Calculations with PBE in GPAW provide the minimum direct gaps of the 15 crystals that contain oxygen shown in the table below. Prior to these calculations, all structures were relaxed with LDA. Unlike the other quantities, the mean atomic mass is not calculated but derived from the chemical formula.

```
crystal             minimum direct gap (eV)  mean atomic mass (u)
MgO (rock salt)                       5.127                 20.15
Sc3GaO6 (R3)                          4.562                 30.06
MgZnO2 (Cmmm)                         2.167                 30.42
Mg2Zn3O5 (Cm)                         1.681                 32.47
CaZnO2 (P3m1)                         1.778                 34.36
InHO2 (Pmn2_1)                        2.266                 36.96
Sc2GaInO6 (P-3m1)                     2.373                 37.04
Nb2O5 (Pmmn)                          2.728                 37.97
Ca2TaAlO6 (I4/m)                      4.071                 38.41
Mg2HfGeO6 (R3)                        4.361                 39.57
Sr2HfSnO6 (P4/mmm)                    3.418                 56.84
Ta2O5 (Cmmm)                          2.838                 63.13
ZrTiPb2O6 (P4/mmm)                    1.643                 64.95
ZrTiPb2S2O4 (I4mm)                    1.790                 68.16
Ba2TaBiO6 (Fm-3m)                     2.533                 76.06
```

Within this set of crystals, the mean atomic mass does not appear to depend on the minimum direct gap in any systematic way. The mean minimum direct gap is 1.875 eV among the 3 crystals that contain zinc and 3.143 eV among those that do not. For CaZnO2 and ZrTiPb2S2O4 the minimum direct gap is practically the same (1.778 eV and 1.790 eV), whereas the mean atomic mass is not (34.36 u and 68.16 u). MgO stands at the upper end of the range, with a minimum direct gap of 5.127 eV, and ZrTiPb2O6 at the lower end, with 1.643 eV.